The table below lists the formation energy, band gap and density of 13 crystals of space group R3m. All values were calculated with PBE+D3(BJ) in VASP.

| crystal | formation energy (eV/atom) | band gap (eV) | density (g/cm³) |
|---|---|---|---|
| GaBiCS | 0.168 | 1.3 | 6.059 |
| SnSb2P2I2 | -0.048 | 0.0 | 5.987 |
| Ga2SbAs | -0.174 | 0.0 | 5.399 |
| SnSeS | -0.203 | 0.0 | 5.631 |
| Bi2Te2S | -0.283 | 0.6 | 7.669 |
| Sn4TeSeS6 | -0.449 | 0.2 | 4.898 |
| Al4TeSeS2 | -0.639 | 0.3 | 3.243 |
| Hg2PbI6 | -0.654 | 1.1 | 6.713 |
| Mo2TeSeS2 | -0.705 | 0.4 | 6.613 |
| AlInCdS4 | -0.777 | 0.9 | 3.989 |
| Zn2PbI6 | -0.788 | 1.4 | 5.915 |
| Cd2PbI6 | -0.877 | 1.9 | 5.901 |
| LiInH2F2 | -1.218 | 2.1 | 4.050 |

Down the group, the band gap does not change in one direction: Zn2PbI6 1.4 eV, Cd2PbI6 1.9 eV, Hg2PbI6 1.1 eV. The formation energy and the band gap tend to move in opposite directions. The tendency does not hold for GaBiCS and Sn4TeSeS6. Of the two, GaBiCS has the higher formation energy, at 0.168 eV/atom compared with -0.449 eV/atom. Its band gap, however, is larger: 1.3 eV compared with 0.2 eV. Averaged over the 3 crystals that contain tin, the band gap is 0.1 eV. The remaining crystals average 1.0 eV.